### Computed density of states near the Fermi level and maximum atomic spin moment of selected point defects in crystals that contain chromium

The following table summarises density of states near the Fermi level and maximum atomic spin moment for 16 point defects in crystals that contain chromium. The values were computed in Quantum ESPRESSO 7.5 at the PBEsol level.

| crystal | crystal structure | defect | DOS within 0.4 eV of the Fermi level (states/eV per atom) | max. spin moment of an atom (μB) |
|---|---|---|---|---|
| TaCrO4 | Cmmm | W-doped, cell of 24 atoms | 0.199 | 2.31 |
| Cr3WO8 | Cmmm | Cr vacancy (site 1 of 2), cell of 23 atoms | 0.302 | 1.75 |
| Cr2CuS4 | spinel | Al-doped, cell of 28 atoms | 0.307 | 2.52 |
| CrO2 | P4_2/mnm | O interstitial, cell of 25 atoms | 0.334 | 1.75 |
| Cr2CuSe4 | spinel | Ag-doped, cell of 28 atoms | 0.353 | 2.61 |
| Cs2CrS2 | Ibam | 12.5% Br | 0.367 | 3.29 |
| Ti3CrN4 | P4/mmm | B-doped, cell of 32 atoms | 0.426 | 1.90 |
| Ti2CrN3 | P-3m1 | N vacancy (next to 6 Ti), cell of 23 atoms | 0.500 | 1.89 |
| TiCrN2 | P4/mmm | 25% Mo | 0.506 | 1.96 |
| Cr2NiO4 | spinel | Cr-on-Ni antisite, cell of 28 atoms | 0.565 | 2.40 |
| Cr2FeS4 | spinel | S vacancy, cell of 27 atoms | 0.569 | 2.74 |
| TiCrC2 | R-3m | Cr-on-Ti antisite, cell of 28 atoms | 0.624 | 1.13 |
| CrMoN2 | Pmm2 | Cr-on-Mo antisite, cell of 32 atoms | 0.655 | 0.00 |
| CrSb2 | I4/mcm | Sb-on-Cr antisite, cell of 24 atoms | 0.670 | 2.21 |
| Cr2CoNiSb2 | R3m | Co-on-Cr antisite (next to 1 Co and 3 Ni), cell of 24 atoms | 0.957 | 2.78 |
| Cr3Pt | Pm-3n | Cr-on-Pt antisite, cell of 32 atoms | 1.285 | 0.03 |

- The density of states near the Fermi level is highest for the Cr-on-Pt antisite in Cr3Pt, with 1.285 states/eV per atom, and lowest for W-doped TaCrO4, with 0.199 states/eV per atom.
- Within this set, the maximum atomic spin moment cannot be inferred from the density of states near the Fermi level, as no clear relation between them is seen.
- If the table is divided, the 4 crystals that contain oxygen give a mean density of states near the Fermi level of 0.350 states/eV per atom, and the others give 0.602 states/eV per atom.